Single layers: calculated minimum direct gap, electron affinity and energy above the bulk

Calculations with r2SCAN+rVV10 in VASP 6.6.1 give the minimum direct gap, electron affinity and energy above the bulk listed below for 13 single layers.

\begin{tabular}{lrrr}
\hline
crystal & minimum direct gap (eV) & electron affinity (eV) & energy above the bulk (J/m²) \\
\hline
CdH2O2 & 2.8 & 1.813 & 0.6 \\
TlF & 4.0 & 2.111 & 0.3 \\
SiC & 2.9 & 2.338 & 0.4 \\
SiH & 2.7 & 2.842 & 0.2 \\
GeO & 2.8 & 3.241 & 0.6 \\
SnSe & 1.5 & 3.262 & 0.5 \\
PbBr2 & 3.6 & 4.059 & 0.2 \\
InSe & 2.1 & 4.218 & 0.2 \\
Bi4Sb2Te8S & 1.2 & 4.427 & 0.3 \\
Ge2Sb2Se5 & 0.8 & 4.582 & 0.3 \\
ZrNCl & 2.5 & 4.736 & 0.2 \\
Sc2Ge2Se5 & 1.1 & 4.932 & 0.3 \\
ZrSnS4 & 1.3 & 6.269 & 0.3 \\
\hline
\end{tabular}

Among these crystals, the electron affinity of ZrSnS4 is the largest, at 6.269 eV. That of CdH2O2 is the smallest, at 1.813 eV. As a general tendency, the electron affinity is smaller where the minimum direct gap is larger. An exception is found in PbBr2 and SiH: although the minimum direct gap of PbBr2 is larger (3.6 eV against 2.7 eV), its electron affinity is larger than that of SiH (4.059 eV against 2.842 eV).